**Calculated distance to the site's neighbours, change in volume per atom and substitution energy of point defects in crystals that contain sulfur**

We report the distance to the site's neighbours, change in volume per atom and substitution energy of 11 point defects in crystals that contain sulfur. The values were obtained from SevenNet-0 calculations in SevenNet.

| crystal | crystal structure | defect | mean distance to neighbours (Å) | change in volume (%) | substitution energy (eV) |
|---|---|---|---|---|---|
| Mg2Zn3S5 | R3m | Sb-doped, cell of 40 atoms | 2.674 | 1.506 | 3.46 |
| CdS | NiAs type | Zn-doped, cell of 36 atoms | 2.671 | −1.121 | 0.17 |
| MgZn2HgS4 | P3m1 | Sb-doped, cell of 32 atoms | 2.670 | 2.426 | 1.40 |
| ZrSn3S8 | R-3m | P-doped, cell of 24 atoms | 2.597 | −0.386 | 1.10 |
| Zn2CdS3 | R3 | Hg-doped, cell of 24 atoms | 2.566 | 2.489 | 1.52 |
| PbS | rock salt | W-doped, cell of 32 atoms | 2.515 | −1.577 | 1.87 |
| ZnS | P6_3mc | Se-doped, cell of 48 atoms | 2.442 | 0.643 | 0.26 |
| Sr3Sc2Cu2S2O5 | I4/mmm | As-doped, cell of 28 atoms | 2.429 | 1.224 | 1.11 |
| Cu2ZnSnS4 | I-4 | Ga-doped, cell of 32 atoms | 2.328 | −1.612 | −0.78 |
| CdAg2SnSe2S2 | Fmm2 | O-doped, cell of 32 atoms | 2.316 | −2.186 | −0.58 |
| BaAg2SnS4 | I222 | Fe-doped, cell of 32 atoms | 2.244 | −2.447 | 0.86 |

Sb-doped Mg2Zn3S5 shows the largest distance to the site's neighbours, 2.674 Å. At the other end, Fe-doped BaAg2SnS4 has the smallest distance to the site's neighbours, 2.244 Å. Crystals with a larger change in volume per atom tend to have a larger distance to the site's neighbours as well. A departure from this pattern appears for Hg-doped Zn2CdS3 and Zn-doped CdS. The change in volume per atom is larger for Hg-doped Zn2CdS3 (2.489 %) than for Zn-doped CdS (−1.121 %), yet the distance to the site's neighbours is smaller for Hg-doped Zn2CdS3 (2.566 Å) than for Zn-doped CdS (2.671 Å). All defects are neutral. Their energies refer to atoms exchanged with the pure elements.